The following table contains calculated Debye temperature, Poisson's ratio and mean nearest-neighbour distance for 7 crystals of space group R-3. The calculations used CHGNet 0.3.0 as implemented in the chgnet package.

<table>
<tr><th>crystal</th><th>elastic Debye temperature (K)</th><th>Poisson's ratio</th><th>mean nearest-neighbour distance (Å)</th></tr>
<tr><td>Al2O3</td><td>811.69</td><td>0.25</td><td>1.8684</td></tr>
<tr><td>Ga2O3</td><td>492.19</td><td>0.30</td><td>1.9397</td></tr>
<tr><td>NaSbO3</td><td>321.22</td><td>0.32</td><td>2.0789</td></tr>
<tr><td>Sr3TeO6</td><td>358.34</td><td>0.33</td><td>2.1254</td></tr>
<tr><td>TiNiO3</td><td>513.13</td><td>0.33</td><td>1.9165</td></tr>
<tr><td>Si</td><td>272.02</td><td>0.34</td><td>2.3391</td></tr>
<tr><td>Na2VOsO6</td><td>359.18</td><td>0.38</td><td>2.0034</td></tr>
</table>

The mean nearest-neighbour distance tends to fall as the Debye temperature rises across the table. Sr3TeO6 departs from this tendency: its Debye temperature is higher than that of NaSbO3 (358.34 K against 321.22 K), yet its mean nearest-neighbour distance is larger (2.1254 Å against 2.0789 Å). The mean nearest-neighbour distance is largest for Si, at 2.3391 Å, and smallest for Al2O3, at 1.8684 Å.